Crystals of space group P-3m1 that contain nitrogen compared by effective electron mass, lattice parameter a, band gap and density

What follows is a table of effective electron mass, lattice parameter a, band gap and density for 8 crystals of space group P-3m1 that contain nitrogen, all of it calculated with PBEsol in the unnamed plane-wave code.

```
crystal   electron mass (mₑ)  a (Å)  band gap (eV)  density (g/cm³)
CaMg2N2                 0.22   3.53            2.1              3.0
ZnCdC2N4                0.70   3.37            2.1              4.6
InAlN2                  0.18   3.56            1.1              5.6
CdHgC2N4                0.97   3.58            1.0              6.1
GaInN2                  0.08   3.58            0.4              6.8
Y2InN3                  0.41   3.42            1.2              6.8
Hf2CN4                  1.06   3.50            2.4              8.3
Hf2GeN4                 0.23   3.51            0.5              8.6
```

The largest band gap in the table belongs to Hf2CN4, at 2.4 eV, and the smallest to GaInN2, at 0.4 eV. The band gap and the lattice parameter a largely move against each other: the larger the one, the smaller the other, as a rule. The rule does not hold for InAlN2 compared with Hf2GeN4. Its band gap is larger (1.1 eV versus 0.5 eV), but its lattice parameter a is larger (3.56 Å versus 3.51 Å). Splitting the table in two, I get a mean band gap of 1.8 eV for the 3 crystals that contain carbon and of 1.1 eV for the rest.